Below are the density and maximum atomic spin moment of 10 crystals of two elements. They were calculated with Quantum ESPRESSO, using PBE+D2.

| crystal | structure | density (g/cm³) | max. spin moment of an atom (μB) |
|---|---|---|---|
| FeTe | NiAs type | 8.33 | 1.99 |
| CoPd | WC type | 10.67 | 1.96 |
| FeS | rock salt | 5.23 | 2.81 |
| FePd | WC type | 10.03 | 2.91 |
| AlFe | CsCl type | 5.97 | 0.71 |
| Cr2Te3 | R-3 | 6.53 | 3.13 |
| MnCl2 | fluorite | 3.27 | 4.53 |
| MnS | rock salt | 4.63 | 3.87 |
| Co2Te3 | R-3 | 8.08 | 0.71 |
| MnCl2 | R-3m | 3.07 | 4.37 |

As a tendency, the maximum atomic spin moment was smaller for crystals with a higher density. FePd was an exception when compared with AlFe. Its density was higher, 10.03 g/cm³ against 5.97 g/cm³, and yet its maximum atomic spin moment was larger, 2.91 μB against 0.71 μB. Averaged over the 3 crystals that contain manganese, the maximum atomic spin moment was 4.26 μB. For the remaining crystals the mean was 2.03 μB.